## Mean nearest-neighbour distance and density of states near the Fermi level of crystals that contain copper

Logged here are 12 crystals that contain copper with their mean nearest-neighbour distance and density of states near the Fermi level, computed at the r2SCAN+rVV10 level using the unnamed plane-wave code. The mean atomic mass is not a calculated result. It follows directly from the formula.

| crystal | structure | mean nearest-neighbour distance (Å) | mean atomic mass (u) | DOS within 0.2 eV of the Fermi level (states/eV per atom) |
|---|---|---|---|---|
| LaYCu2Sb4 | P4mm | 2.8834 | 105.24 | 0.3 |
| CuAuSn6Bi2 | C2 | 2.7999 | 139.07 | 0.4 |
| CuHgI4 | P-4m2 | 2.6804 | 128.62 | 0.7 |
| CoCuAgSn | Pmmm | 2.6345 | 87.26 | 0.6 |
| CuRu5 | P-6m2 | 2.6033 | 94.82 | 0.8 |
| SrCaCu2P2 | P-3m1 | 2.5884 | 52.79 | 0.1 |
| Cu7Pd | Fm-3m | 2.5550 | 68.91 | 0.3 |
| Cu4Pd | I4/m | 2.5188 | 72.12 | 0.3 |
| NiCu7 | Fm-3m | 2.5061 | 62.94 | 0.3 |
| Al3CoNiCu | Amm2 | 2.3958 | 43.69 | 0.5 |
| ZnCuO2 | P-4m2 | 1.9508 | 40.23 | 0.4 |
| CuO2 | Cmcm | 1.8419 | 31.85 | 0.7 |

Where the mean nearest-neighbour distance is larger, the mean atomic mass is mostly higher as well, though not in every case. SrCaCu2P2 goes against this: its mean nearest-neighbour distance is larger than that of Cu4Pd (2.5884 Å against 2.5188 Å), yet its mean atomic mass is lower (52.79 u against 72.12 u). The mean nearest-neighbour distance is largest for LaYCu2Sb4 (2.8834 Å) and smallest for CuO2 (1.8419 Å).